### Crystals of space group P3m1, calculated Fermi velocities

The following Fermi velocities of 11 crystals of space group P3m1 come from calculations I ran in FLEUR with LDA. Structural relaxation was done separately, with r2SCAN, before these runs. Note on the table: the mean atomic mass is taken from the formula and is not a calculated quantity.

```
crystal   mean atomic mass (u)  mean Fermi velocity (×10⁵ m/s)
GaInSbP                     84                             3.4
HfMoCN                      75                             3.5
AlWCN                       59                             3.9
NiTeSe                      88                             5.1
InNiAuSn                   122                             7.5
ZnCuO2                      40                             2.1
NiAuPdSn                   120                             4.7
ZnCuTe2                     96                             4.6
Ge3Pb                      106                             4.4
PtTeSe                     134                             4.7
NbMoCN                      54                             3.3
```

The Fermi velocity ranges from 2.1 ×10⁵ m/s for ZnCuO2 to 7.5 ×10⁵ m/s for InNiAuSn. I see a general tendency for Fermi velocity and mean atomic mass to increase together. The tendency does not hold for AlWCN and GaInSbP. Although AlWCN has the higher Fermi velocity, 3.9 ×10⁵ m/s compared with 3.4 ×10⁵ m/s, its mean atomic mass of 59 u is lower than the 84 u of GaInSbP. NiTeSe and Ge3Pb likewise go against the tendency. Although NiTeSe has the higher Fermi velocity of the two, at 5.1 ×10⁵ m/s versus 4.4 ×10⁵ m/s for Ge3Pb, its mean atomic mass of 88 u is lower than that of Ge3Pb, which is 106 u. Averaged over the 3 crystals that contain nickel, the Fermi velocity is 5.8 ×10⁵ m/s. For the rest it is 3.7 ×10⁵ m/s.